# Table of volume per atom, elastic constant C11 and elastic constant C13 for crystals that contain silver

The following table covers 12 crystals that contain silver and gives their volume per atom, elastic constant C11 and elastic constant C13 as calculated with PBEsol in the unnamed plane-wave code.

| crystal | structure | volume per atom (Å³) | C11 (GPa) | C13 (GPa) |
|---|---|---|---|---|
| In2AgBiSe2 | I-4m2 | 30.637 | 70 | 39.88 |
| AgSnAs | P4_2/mmc | 25.449 | 126 | 35.89 |
| SrCuAgGe2 | I-4m2 | 19.479 | 137 | 57.95 |
| Mg2AlAgS4 | I-42m | 21.613 | 81 | 56.58 |
| CuAg3Ge4P4S4 | R3m | 20.469 | 100 | 59.34 |
| AlAg2 | I4/mmm | 15.996 | 120 | 104.26 |
| Ta2AgSb3 | P-4m2 | 20.345 | 191 | 86.12 |
| KAgO | I4/mmm | 21.570 | 59 | 15.41 |
| AgSbS2 | R3m | 22.822 | 81 | 57.14 |
| GaAgSiSe4 | I-4 | 24.564 | 55 | 32.25 |
| Cs5AgTe3 | P-62m | 52.331 | 18 | -0.37 |
| AlAgSiSe4 | I-4 | 23.712 | 56 | 32.53 |

- A higher elastic constant C13 usually goes with a smaller volume per atom in this set.
- In2AgBiSe2 and KAgO go the other way. In2AgBiSe2 has the higher elastic constant C13, 39.88 GPa against 15.41 GPa, and still its volume per atom is larger, 30.637 Å³ against 21.570 Å³.
- At 52.331 Å³, the volume per atom of Cs5AgTe3 is the largest in the set. AlAg2 has the smallest, 15.996 Å³.